For 11 crystals that contain platinum we have calculated the volume per atom and density with PET-OMAD-S, using UPET, and the results are collected in the following table.

```
crystal         structure  volume per atom (Å³)  density (g/cm³)
GaPt3          Cu3Au type                 14.69            18.51
ZnPt2Sn             F-43m                 16.16            14.75
Zn3Pt3Sb2            Pmm2                 16.88            12.60
Ta2PtWSi4              Pm                 14.78            11.98
Cu5Pt                C2/m                 12.05            11.78
YGa2Pt2            I4/mmm                 17.61            11.67
CoPdPt2Si2Ge2        I4mm                 14.16            11.09
Co2PdPtO4            C2/m                 10.06             9.97
NiPd4Pt3Si8            Pm                 14.35             9.36
PtSnS4               Imma                 21.86             5.60
Na2PtC2             P-3m1                 18.15             4.85
```

In this set of crystals, knowing the density tells us little about the volume per atom. The two show no clear connection. Throughout, density is taken as the mean atomic mass over the volume per atom. In units of u and Å³, this ratio times 1.6605 is the density in g/cm³. Of all the crystals in the table, PtSnS4 has the largest volume per atom, 21.86 Å³, and Co2PdPtO4 the smallest, 10.06 Å³. In density, Cu5Pt and YGa2Pt2 are almost alike, at 11.78 g/cm³ and 11.67 g/cm³. In volume per atom they are not: Cu5Pt has 12.05 Å³, YGa2Pt2 has 17.61 Å³. Averaged over the 3 crystals that contain palladium, the volume per atom comes to 12.86 Å³, compared with 16.52 Å³ for the rest.